Mean nearest-neighbour distance, density and formation energy computed for crystals that contain nickel

VASP was used to calculate the mean nearest-neighbour distance, density and formation energy of 9 crystals that contain nickel with PBEsol, and the results were entered in the table.

| crystal | mean nearest-neighbour distance (Å) | density (g/cm³) | formation energy (eV/atom) |
|---|---|---|---|
| Al4CoNi2Pt (P4/mmm) | 2.4955 | 8.111 | -0.72 |
| CoNiSi (P6_3/mmc) | 2.2959 | 7.722 | -0.53 |
| GaNi6Si2 (P-62m) | 2.3483 | 8.087 | -0.51 |
| Mn3NiN (P-4m2) | 2.0070 | 7.538 | -0.27 |
| NiPt6Si (P4/mmm) | 2.7069 | 18.434 | -0.20 |
| GaNi3C (Pm-3m) | 2.0224 | 8.214 | -0.13 |
| NiAs (P6_3/mmc) | 2.3019 | 6.703 | -0.02 |
| CoNi5 (C2/m) | 2.4398 | 9.410 | 0.00 |
| Ni2CuIr (Pmmm) | 2.5375 | 13.288 | 0.05 |

- The density ranged from 6.703 g/cm³ for NiAs to 18.434 g/cm³ for NiPt6Si.
- The table showed a tendency for crystals of larger mean nearest-neighbour distance to have a higher density.
- The tendency did not hold for GaNi6Si2 and GaNi3C. With a larger mean nearest-neighbour distance (2.3483 Å against 2.0224 Å), GaNi6Si2 nevertheless had the lower density of the two (8.087 g/cm³ against 8.214 g/cm³).